Using VASP, the maximum atomic spin moment and gap between filled and empty levels were calculated at the PBE+D3(BJ) level for 9 point defects in crystals that contain oxygen, and the values are summarised in the following table.

```
crystal    crystal structure                                     defect  max. spin moment of an atom (μB)  gap between filled and empty levels (eV)
CrO3                    Ama2                                   12.5% Ta                               0.5                                      0.85
NbI2O                     C2               Nb vacancy, cell of 31 atoms                               0.4                                      0.27
ZnSn2O3               P2_1/m                 Ga-doped, cell of 24 atoms                               0.3                                      0.20
SnP2O6                    R3                                     25% Si                               0.1                                      0.23
NaBH8O7                  P-1  H vacancy (site 2 of 8), cell of 33 atoms                               0.5                                      0.59
Si3As2O9              P6_3/m               As vacancy, cell of 27 atoms                               0.7                                      0.44
WMoO4                  P-6m2                W vacancy, cell of 23 atoms                               0.0                                      0.00
MgAl2SiO6              P-3m1               Mg vacancy, cell of 39 atoms                               0.3                                      0.00
Bi2SeO5                 Aem2                 Zn-doped, cell of 32 atoms                               0.1                                      0.19
```

The As vacancy in Si3As2O9 shows the largest maximum atomic spin moment (0.7 μB) and the W vacancy in WMoO4 the smallest (0.0 μB). In general, the maximum atomic spin moment tends to be larger where the gap between filled and empty levels is larger. SnP2O6 with 25% Si and the Mg vacancy in MgAl2SiO6 depart from this pattern: with 0.23 eV against 0.00 eV, SnP2O6 with 25% Si has the larger gap between filled and empty levels, yet its maximum atomic spin moment of 0.1 μB is smaller than the 0.3 μB found for the Mg vacancy in MgAl2SiO6.